This table holds calculated work function and density of states near the Fermi level of 13 films that contain titanium. Method: r2SCAN, program: VASP. Before these calculations, each structure was relaxed with PBE.

\begin{tabular}{lrrrr}
\hline
crystal & crystal structure & film & work function (eV) & DOS within 0.2 eV of the Fermi level (states/eV per atom) \\
\hline
Ti2Mo2CN(100) & Imm2 & 8.4 Å & 3.698 & 0.7 \\
TiAl2(010) & Cmmm & 12.1 Å & 4.322 & 0.4 \\
TiW2(100) & C2/m & 7.8 Å & 3.704 & 1.1 \\
Ti2Pd3(001) & Cmcm & 9.3 Å & 4.366 & 0.9 \\
Zr2TiN3(110) & I4/mmm & 9.0 Å & 2.138 & 0.4 \\
TiNbO4(010) & Cmmm & 6.8 Å & 4.157 & 0.7 \\
TiAlNi2(110) & Heusler & 6.3 Å & 4.229 & 0.6 \\
Ti2SiGe3(100) & C2 & 4.3 Å & 4.550 & 0.7 \\
Ti3CN2(10-10) & P-3m1 & 10.5 Å & 3.933 & 0.4 \\
TiS(11-20) & – & 8 Å, S at the surface & 3.656 & 0.7 \\
TiMoSi2(100) & Pmn2\_1 & 7.9 Å & 4.326 & 0.7 \\
TiRu(110) & – & 9 Å, Ti at the surface & 4.640 & 0.6 \\
Ti2O3(0001) & R-3c & 7.0 Å & 3.328 & 1.3 \\
\hline
\end{tabular}

Of all crystals here, TiRu(110) has the largest work function and Zr2TiN3(110) the smallest. No clear trend links the work function to the density of states near the Fermi level in these crystals.